Computed defect formation energy and maximum shift of a host atom for nitrogen interstitials

The table lists the defect formation energy and maximum shift of a host atom of 7 nitrogen interstitials, calculated with PBE in VASP.

```
crystal	crystal structure	defect	defect formation energy (eV)	max. shift of a host atom (Å)
YSc5N6	C2/m	N interstitial, cell of 25 atoms	2.94	0.61
RuSb2	Pnnm	N interstitial, cell of 25 atoms	2.84	0.28
ScN	rock salt	N interstitial, cell of 33 atoms	7.88	0.60
Ta2Si	I4/mcm	N interstitial, cell of 25 atoms	-0.06	0.08
YSc3In2N6	Pmm2	N interstitial, cell of 25 atoms	2.38	0.46
CuAu2	P-3m1	N interstitial, cell of 28 atoms	2.74	0.22
Hf5CN4	I4/m	N interstitial, cell of 31 atoms	2.79	0.31
```

The largest maximum shift of a host atom in the table belongs to the N interstitial in YSc5N6 (0.61 Å), the smallest maximum shift of a host atom to the N interstitial in Ta2Si (0.08 Å). A larger maximum shift of a host atom mostly goes with a higher defect formation energy, though not in every case. The N interstitial in YSc3In2N6 runs against this trend: its maximum shift of a host atom is larger than that of the N interstitial in RuSb2 (0.46 Å against 0.28 Å), yet its defect formation energy is lower (2.38 eV against 2.84 eV). Grouping the crystals by whether they contain scandium gives a mean maximum shift of a host atom of 0.56 Å for the 3 that do and 0.22 Å for the others. The maximum shift of a host atom of the N interstitial in YSc5N6 (0.61 Å) is close to that of the N interstitial in ScN (0.60 Å), yet their defect formation energy values differ clearly (2.94 eV and 7.88 eV).

Each defect is neutral, and its energy assumes that atoms are exchanged with the pure elements.